For 9 crystals of four elements, Fermi velocity and maximum atomic spin moment were calculated with LDA using SIESTA 5.4.2 and are tabulated below. Structures were relaxed beforehand with PBEsol. The mean atomic mass is not calculated but follows from the formula.

| crystal | structure | mean atomic mass (u) | mean Fermi velocity (×10⁵ m/s) | max. spin moment of an atom (μB) |
|---|---|---|---|---|
| AlCoCuIr | F-43m | 85 | 2.734 | 0.743 |
| TiAlCoIr | Pmmm | 82 | 2.849 | 0.404 |
| FeNiPBr | P3m1 | 56 | 1.643 | 0.319 |
| AlCoCuIr | I-4m2 | 85 | 2.324 | 1.188 |
| CrFeTeSe | P3m1 | 79 | 2.871 | 2.922 |
| TiTaCoRu | P4mm | 97 | 2.962 | 0.000 |
| TiCoNiRu | F-43m | 67 | 1.517 | 1.641 |
| FeNiAsBr | P3m1 | 67 | 1.821 | 2.199 |
| FeNiSbBr | P3m1 | 79 | 1.819 | 2.154 |

At 2.962 ×10⁵ m/s, the Fermi velocity of TiTaCoRu is the highest Fermi velocity in the table. At 1.517 ×10⁵ m/s, that of TiCoNiRu is the lowest Fermi velocity. A higher mean atomic mass tends to go with a higher Fermi velocity, with some exceptions. AlCoCuIr (I-4m2) is an exception: its mean atomic mass is higher than that of CrFeTeSe (85 u against 79 u), yet its Fermi velocity is lower (2.324 ×10⁵ m/s against 2.871 ×10⁵ m/s).